# Density, bulk modulus, basal-plane phonon-limited resistivity at 300 K and formation energy for a set of crystals that contain silver

Listed here are 13 crystals that contain silver together with their density, bulk modulus, basal-plane phonon-limited resistivity at 300 K and formation energy, each obtained from a PBEsol calculation in the unnamed code.

| crystal | structure | density (g/cm³) | bulk modulus (GPa) | basal-plane phonon-limited resistivity at 300 K (μΩ cm) | formation energy (eV/atom) |
|---|---|---|---|---|---|
| InAgAu2 | P3m1 | 14.04 | 113.5 | 10 | 0.00 |
| GaAg2Au | P-6m2 | 12.09 | 121.3 | 6 | -0.05 |
| AgRhRu2 | P3m1 | 12.08 | 242.1 | 13 | 0.19 |
| InAg2Au | P-6m2 | 12.05 | 104.1 | 7 | 0.02 |
| TiCuAgRu | I-4m2 | 9.53 | 186.9 | 35 | -0.11 |
| Ga2Cu3Ag | P3m1 | 8.84 | 120.8 | 7 | 0.02 |
| AgPdSnSb | P3m1 | 8.82 | 89.3 | 12 | -0.26 |
| AlCu2Ag | P4mm | 8.08 | 134.6 | 5 | -0.08 |
| AlNiAg | I4mm | 7.90 | 142.6 | 7 | -0.26 |
| AlCuAg | P3m1 | 7.56 | 120.8 | 7 | -0.03 |
| Al2Cu3Ag | P3m1 | 7.17 | 126.8 | 7 | -0.03 |
| Al3Ni2Ag | P4/mmm | 6.47 | 144.0 | 7 | -0.48 |
| Al2CuAg | P3m1 | 6.25 | 107.9 | 9 | -0.02 |

In this table, the basal-plane phonon-limited resistivity at 300 K and the density show no clear relation to each other. Among these crystals, TiCuAgRu has the highest basal-plane phonon-limited resistivity at 300 K, at 35 μΩ cm, and AlCu2Ag the lowest, at 5 μΩ cm.